Calculations with PBE0@PBE in GPAW have now been completed for 16 films with (100) faces, and the table presents the resulting minimum direct gap, ionisation energy and electron affinity. The structures used here were relaxed beforehand with PBEsol.

```
crystal,crystal structure,film,minimum direct gap (eV),ionisation energy (eV),electron affinity (eV)
BaHCl(100),–,"9 Å, Ba at the surface",5.45,6.0,0.613
Sr2MgB2O6(100),C2/m,7.9 Å,5.53,6.2,0.623
CsCSN(100),Pnma,11.9 Å,5.96,6.7,0.740
Cs3I2Br(100),Cmmm,15.7 Å,5.05,5.9,0.820
ZrHfO4(100),Pmmn,5.4 Å,5.06,6.2,1.154
K2PtH4(100),I4/mmm,8.5 Å,4.76,6.4,1.721
K2S3(100),Cmc2_1,10.7 Å,3.25,5.8,2.561
Li3PS4(100),I-42m,13.9 Å,4.10,6.8,2.804
GaAlN2(100),P-4m2,11.0 Å,4.24,7.0,2.930
HfMoO5(100),Pmn2_1,5.7 Å,4.97,8.5,3.570
AgBiSCl2(100),Cmcm,4.0 Å,3.93,7.5,3.597
BaHfTe3(100),Pnma,12.0 Å,2.02,5.8,3.734
Ga2O3(100),C2/m,6.0 Å,4.74,8.8,4.053
GaInO3(100),C2/m,19.1 Å,4.11,8.3,4.202
AlNO4(100),P2_1,7.8 Å,5.02,9.8,4.826
SiGeO4(100),Pmn2_1,4.2 Å,2.79,8.9,6.162
```

Among all entries, the minimum direct gap is largest for CsCSN(100), with 5.96 eV, and smallest for BaHfTe3(100), with 2.02 eV. Where the minimum direct gap is larger, the electron affinity is usually smaller. This does not hold for AlNO4(100) and K2S3(100). The minimum direct gap is 5.02 eV for AlNO4(100) and 3.25 eV for K2S3(100), while the electron affinity is 4.826 eV and 2.561 eV, so the electron affinity of AlNO4(100) is larger. Although the minimum direct gap of Cs3I2Br(100) (5.05 eV) is close to that of HfMoO5(100) (4.97 eV), their electron affinities differ markedly, at 0.820 eV and 3.570 eV.